# Crystals that contain bromine: band gaps

Calculations with LDA in FLEUR give the band gaps of the 16 crystals that contain bromine listed in the table below. The structures used here are not relaxed with the present method but had been relaxed earlier with PBEsol. One column stands apart: the mean atomic mass is fixed by the formula and is not a result of the calculations.

```
crystal                 mean atomic mass (u)  band gap (eV)
CaBrCl (P2/m)                             52          4.532
Ni2BrN (P-4m2)                            53          0.000
Cu2BrCl (Pmc2_1)                          61          0.487
K3AgBr4 (Pm-3m)                           68          1.183
YBiSbBrO4 (I4/mmm)                        70          0.847
Cs2InAgBr2Cl4 (I4/mmm)                    79          0.289
RbBr (rock salt)                          83          3.961
Ag2BrCl (Amm2)                            83          0.154
LaYBr6 (P-6)                              88          3.029
SrCdAsBr (Pmm2)                           89          0.000
Cs2GeSnBr6 (P4/mmm)                       94          0.000
Cs6Br4O (R-3c)                           103          1.886
In2IBr (Amm2)                            109          0.779
SrHgAsBr (Pmm2)                          111          0.000
CsPbI2Br (Pmmm)                          135          2.030
TlBr (CsCl type)                         142          1.521
```

Between the band gap and the mean atomic mass no clear relation can be seen in this table.